For 9 crystals of space group P4mm that contain platinum, we calculated the maximum zone-centre phonon frequency without LO shift, Poisson's ratio and elastic constant C13. The calculations used MACE-MPA-0 and were carried out in MACE.

| crystal | max. phonon at Γ, no LO shift (cm⁻¹) | Poisson's ratio | C13 (GPa) |
|---|---|---|---|
| CuPtRuMo9 | 205.8 | 0.4313 | 223.1 |
| NiPtSiGe | 278.1 | 0.3510 | 111.0 |
| Ti2CuPt | 278.5 | 0.3207 | 119.6 |
| FeNi2Pt | 249.2 | 0.3089 | 174.7 |
| MnNi9PdPt | 240.3 | 0.2980 | 155.6 |
| Mn5Co3NiPt | 269.0 | 0.2955 | 152.8 |
| FeCo3Ni3Pt | 232.2 | 0.2912 | 163.0 |
| Al5Co2PtRu2 | 356.7 | 0.2795 | 135.5 |
| Mn2FeNi4Pt | 233.9 | 0.2599 | 121.3 |

The maximum zone-centre phonon frequency without LO shift and the elastic constant C13 mostly pull in opposite directions. A higher maximum zone-centre phonon frequency without LO shift usually comes with a lower elastic constant C13. Compare FeNi2Pt with Mn2FeNi4Pt. The maximum zone-centre phonon frequency without LO shift is 249.2 cm⁻¹ for FeNi2Pt and 233.9 cm⁻¹ for Mn2FeNi4Pt. The elastic constant C13 is 174.7 GPa for FeNi2Pt and 121.3 GPa for Mn2FeNi4Pt. So FeNi2Pt has the higher maximum zone-centre phonon frequency without LO shift but the higher elastic constant C13.